### Calculated density of states near the Fermi level and change in volume per atom for point defects in crystals that contain lanthanum

Calculated with r2SCAN in VASP 6.6.1, the density of states near the Fermi level and change in volume per atom of 19 point defects in crystals that contain lanthanum are listed here.

| crystal | crystal structure | defect | DOS within 0.4 eV of the Fermi level (states/eV per atom) | change in volume (%) |
|---|---|---|---|---|
| LaCuO3 | R-3c | 25% Cd | 0.3 | 6.29 |
| LaRhGe3 | I4mm | 16.7% Sb | 0.3 | 5.09 |
| LaFe4P12 | Im-3 | 25% Al | 0.1 | 5.01 |
| LaRu2P2 | I4/mmm | 25% Ag | 0.6 | 3.61 |
| KLaTa2O6 | Fm-3m | 16.7% F | 0.3 | 2.84 |
| LaPd2Ge2 | I4/mmm | Ba-doped, cell of 25 atoms | 0.6 | 1.75 |
| La3Si2 | P4/mbm | In-doped, cell of 30 atoms | 0.9 | 1.65 |
| LaZn | CsCl type | In-doped, cell of 32 atoms | 0.9 | 1.03 |
| La3AlO | Pm-3m | N-doped, cell of 40 atoms | 0.6 | 0.47 |
| LaTi2O6 | I-42m | Sr-doped, cell of 36 atoms | 0.5 | 0.42 |
| LaIr3B2 | P6/mmm | 25% Ba | 0.3 | 0.25 |
| LaRhAs | I4_1md | 25% Si | 0.5 | -0.13 |
| LaAl3Au | I4mm | Pt-doped, cell of 25 atoms | 0.3 | -0.40 |
| LaIrGe3 | I4mm | 6.67% Si | 0.3 | -0.61 |
| LaSn3 | Cu3Au type | Ce-doped, cell of 32 atoms | 0.7 | -0.80 |
| LaB6 | Pm-3m | Hf-doped, cell of 28 atoms | 0.1 | -1.27 |
| La3Sc | Imm2 | 20% Hf | 1.5 | -1.34 |
| La2Al2I | P6_3/mmc | 12.5% S | 0.4 | -1.64 |
| La2SbTe3 | P4/nmm | 16.7% P | 0.2 | -4.00 |

Across these crystals, density of states near the Fermi level and change in volume per atom appear unrelated. Of all entries, LaCuO3 with 25% Cd has the largest change in volume per atom (6.29 %) and La2SbTe3 with 16.7% P the smallest (-4.00 %).